**Volume per atom and density of crystals of three elements**

Using SIESTA 5.4.2 with PBE+U, the volume per atom and density were calculated for 16 crystals of three elements, and the results are collected in the table below.

| crystal | structure | volume per atom (Å³) | density (g/cm³) |
|---|---|---|---|
| HfNiF6 | Fm-3m | 16.5 | 4.41 |
| GeSnO3 | Amm2 | 14.3 | 5.56 |
| ZrNiF6 | Fm-3m | 16.7 | 3.28 |
| MnCO3 | R-3c | 10.7 | 3.57 |
| ZrTiO4 | Cmmm | 12.0 | 4.67 |
| CsMnF3 | cubic perovskite | 16.7 | 4.87 |
| ZrSiO4 | F-43m | 23.9 | 2.12 |
| Li8SnO6 | R-3 | 9.3 | 3.22 |
| Rb2NiF6 | Fm-3m | 16.8 | 3.78 |
| ZrZnF6 | Fm-3m | 16.7 | 3.37 |
| Mg2SnO4 | spinel | 11.9 | 4.61 |
| ZrHfO4 | I-4m2 | 14.5 | 6.38 |
| CsCaF3 | cubic perovskite | 18.8 | 4.06 |
| Ta3VS10 | Amm2 | 28.2 | 3.85 |
| CsCdF3 | cubic perovskite | 18.4 | 5.45 |
| AlCuO2 | R-3m | 10.4 | 4.91 |

ZrHfO4 has the highest density in the table (6.38 g/cm³), while the lowest density belongs to ZrSiO4 (2.12 g/cm³). No clear tendency links the volume per atom to the density in these results. The density of a crystal is its mean atomic mass divided by its volume per atom. With the mass in u and the volume in Å³, multiplying by 1.6605 gives the density in g/cm³.